Below are calculated work function and mean nearest-neighbour distance for 14 films that contain palladium. Method: r2SCAN, program: VASP 6.6.1.

| crystal | crystal structure | film | work function (eV) | mean nearest-neighbour distance (Å) |
|---|---|---|---|---|
| LiPd2Ge(110) | Heusler | 6.4 Å | 3.979 | 2.53 |
| In2Pd(010) | I4/mmm | 5.5 Å | 4.258 | 2.86 |
| TiPdGe(10-10) | P-62m | 13.2 Å | 4.391 | 2.55 |
| PdRuSiGe(100) | P2_1 | 14.4 Å | 4.412 | 2.47 |
| PdRuGe2(010) | Pmn2_1 | 17.4 Å | 4.801 | 2.48 |
| PdPtAs4(100) | P-1 | 4.2 Å | 4.803 | 2.51 |
| Pd8Mo(110) | I4/mmm | 11.6 Å | 4.811 | 2.69 |
| Ag2PdO2(100) | Immm | 10.7 Å | 4.861 | 2.13 |
| PdTe(10-10) | NiAs type | 14.4 Å | 4.931 | 2.77 |
| PdPtSi(100) | I-4m2 | 12.1 Å | 5.027 | 2.42 |
| PdTeSe(11-20) | P3m1 | 5.9 Å | 5.125 | 2.53 |
| PdSe(11-20) | NiAs type | 7.6 Å | 5.200 | 2.54 |
| PdF2(001) | rutile | 8.7 Å | 5.394 | 2.00 |
| PdPt(110) | P4/mmm | 17.5 Å | 5.406 | 2.75 |

In2Pd(010) has the largest mean nearest-neighbour distance in the table at 2.86 Å, and PdF2(001) the smallest at 2.00 Å. Work function and mean nearest-neighbour distance show no clear connection in this set of crystals. With mean nearest-neighbour distance values of 2.53 Å and 2.54 Å, LiPd2Ge(110) and PdSe(11-20) are almost level. Their work function is not, at 3.979 eV for LiPd2Ge(110) and 5.200 eV for PdSe(11-20).